Comparing volume per atom and density across crystals of two elements

Below are 14 crystals of two elements. Their volume per atom and density come from calculations with WC in Quantum ESPRESSO.

| crystal | structure | volume per atom (Å³) | density (g/cm³) |
|---|---|---|---|
| HgTe | zinc blende | 34.9 | 7.8 |
| SiC | zinc blende | 10.4 | 3.2 |
| IrTe2 | CdI2 type | 24.1 | 10.3 |
| YIn3 | Cu3Au type | 23.9 | 7.5 |
| TaZn2 | cubic Laves | 14.3 | 12.0 |
| GeSn | P-6m2 | 28.4 | 5.6 |
| LuIn3 | Cu3Au type | 23.3 | 9.3 |
| WSi2 | P6_222 | 13.4 | 9.9 |
| KAs2 | cubic Laves | 23.4 | 4.5 |
| FeCo | CsCl type | 11.0 | 8.6 |
| FePd3 | Cu3Au type | 14.2 | 11.0 |
| YP | rock salt | 22.0 | 4.5 |
| NbGa3 | I4/mmm | 15.5 | 8.1 |
| BaF2 | fluorite | 19.6 | 5.0 |

Of all the crystals, HgTe has the largest volume per atom (34.9 Å³). SiC has the smallest volume per atom (10.4 Å³). For these crystals, the density does not follow the volume per atom in any clear way. To get the density, divide the mean atomic mass by the volume per atom. If the mass is in u and the volume in Å³, the result times 1.6605 is in g/cm³. The volume per atom of LuIn3 (23.3 Å³) is close to that of KAs2 (23.4 Å³). The density is not close, though. It is 9.3 g/cm³ for LuIn3 and 4.5 g/cm³ for KAs2.